## Table of band gaps for crystals that contain selenium

For 8 crystals that contain selenium, the table gives band gaps as calculated with PBEsol+D3(BJ) in GPAW. All structures had first been relaxed, using PBE+D3(BJ). The mean atomic mass needs no calculation beyond the formula.

| crystal | structure | band gap (eV) | mean atomic mass (u) |
|---|---|---|---|
| Al2GaInSe6 | P-3m1 | 0.00 | 71.2 |
| GeSn2Se6 | C2/m | 0.00 | 87.1 |
| SiSe2 | Pa-3 | 0.00 | 62.0 |
| GaCuSb2Se5 | P3m1 | 0.00 | 85.7 |
| BiSb3Te4Se2 | Pm | 0.16 | 124.3 |
| Ga4Te3Se | P3m1 | 0.23 | 92.6 |
| SiSe2 | Ibam | 1.36 | 62.0 |
| SiSe2 | P2_1/c | 1.92 | 62.0 |

No clear link between mean atomic mass and band gap appears in these data. Averaged over the 3 crystals that contain silicon, the band gap is 1.09 eV, against 0.08 eV for the others.

As a rule, PBEsol+D3(BJ) underestimates band gaps relative to measurement.